# Films with (11-20) faces: electron affinity, ionisation energy and band gap

Below are the electron affinity, ionisation energy and band gap of 6 films with (11-20) faces. Each value was computed with BEEF-vdW in VASP. Structural relaxation preceded the calculations and was done with HSE06.

| crystal | crystal structure | film | electron affinity (eV) | ionisation energy (eV) | band gap (eV) |
|---|---|---|---|---|---|
| InHgPSe(11-20) | R3m | 8.4 Å | 4.6 | 5.64 | 1.0 |
| In4AsP3(11-20) | R3m | 10.5 Å | 4.4 | 5.36 | 1.0 |
| AlBPN(11-20) | P3m1 | 7.9 Å | 3.6 | 5.47 | 1.9 |
| Mg3N2(11-20) | R-3c | 8.1 Å | 2.8 | 3.19 | 0.4 |
| KZnP(11-20) | P6_3/mmc | 8.1 Å | 2.8 | 3.99 | 1.2 |
| La2MgHfO6(11-20) | R-3 | 8.6 Å | 2.6 | 6.03 | 3.5 |

Sorted by band gap, the crystals fall roughly into the same order by ionisation energy. A larger band gap usually comes with a higher ionisation energy. The tendency does not hold for KZnP(11-20) and InHgPSe(11-20). The band gap of KZnP(11-20), 1.2 eV, is larger than that of InHgPSe(11-20), 1.0 eV, but its ionisation energy, 3.99 eV, is lower than the 5.64 eV of InHgPSe(11-20).